Crystals of three elements: calculated minimum optical phonon frequency and volume per atom

We calculated the minimum optical phonon frequency and volume per atom for 16 crystals of three elements and collected the results in the table below. The method was PBEsol, and the program was Quantum ESPRESSO 7.5.

| crystal | structure | min. optical phonon at Γ (cm⁻¹) | volume per atom (Å³) |
|---|---|---|---|
| CsGeI3 | R3m | 23 | 41.38 |
| GeSnPb2 | P-4m2 | 20 | 34.68 |
| Sr2CaTe3 | P-3m1 | 66 | 34.34 |
| YTlTe2 | R-3m | 48 | 32.85 |
| Pb2SeS | Pmm2 | 10 | 27.14 |
| Pb3PN | Pm-3m | -225 | 23.49 |
| Na3AgO | Pm-3m | 87 | 19.49 |
| TaNbP2 | Imm2 | 164 | 15.51 |
| NbAgRu2 | Heusler | 146 | 15.09 |
| Li2GeN2 | I4/mmm | 167 | 14.35 |
| MgBe2P2 | P-3m1 | 162 | 14.05 |
| Li2AlPd | F-43m | 205 | 13.74 |
| Al4CuIr5 | P4/mmm | 64 | 13.22 |
| TaCo2Rh | P4/mmm | 140 | 12.49 |
| AlBN2 | C2 | 119 | 8.91 |
| CrBO3 | R-3c | 264 | 8.52 |

- As a rule, a larger volume per atom went along with a lower minimum optical phonon frequency in this table. The rule was a tendency, and it had exceptions.
- The trend breaks for TaNbP2 and Al4CuIr5. Although the volume per atom of TaNbP2 is larger (15.51 Å³, compared with 13.22 Å³ for Al4CuIr5), the minimum optical phonon frequency of TaNbP2 is higher (164 cm⁻¹, compared with 64 cm⁻¹).
- Of all the crystals, CrBO3 had the highest minimum optical phonon frequency (264 cm⁻¹), while Pb3PN had the lowest (-225 cm⁻¹).
- Among the crystals, 3 contain lead. Their mean minimum optical phonon frequency was -65 cm⁻¹, while the others had a mean minimum optical phonon frequency of 127 cm⁻¹.

As a reminder for beginners, the negative entries in the phonon table were not real negative frequencies. They marked imaginary frequencies, and these told us that the structure was unstable in this form.